The following 6 crystals of space group P-3m1 were calculated with PBE in Quantum ESPRESSO. The table gives their volume per atom, maximum zone-centre phonon frequency without LO shift and electronic permittivity.

\begin{tabular}{lrrr}
\hline
crystal & volume per atom (Å³) & max. phonon at Γ, no LO shift (cm⁻¹) & electronic relative permittivity \\
\hline
CsKI2 & 53.0 & 105.3 & 2.78 \\
CaMg2Sb2 & 28.8 & 240.3 & 10.65 \\
MgBe2P2 & 14.3 & 515.8 & 9.62 \\
Rb2SnF6 & 18.3 & 522.6 & 2.09 \\
Li2HfN2 & 10.0 & 630.3 & 6.94 \\
Sc2GaN3 & 10.9 & 634.1 & 9.66 \\
\hline
\end{tabular}

Of the crystals in the table, CsKI2 has the largest volume per atom, at 53.0 Å³, and Li2HfN2 has the smallest volume per atom, at 10.0 Å³. The maximum zone-centre phonon frequency without LO shift mostly decreases as the volume per atom increases, with some exceptions. Compare Rb2SnF6 and MgBe2P2: the volume per atom is 18.3 Å³ for Rb2SnF6 and 14.3 Å³ for MgBe2P2, so Rb2SnF6 has the larger volume per atom. Its maximum zone-centre phonon frequency without LO shift is nevertheless higher, at 522.6 cm⁻¹ against 515.8 cm⁻¹.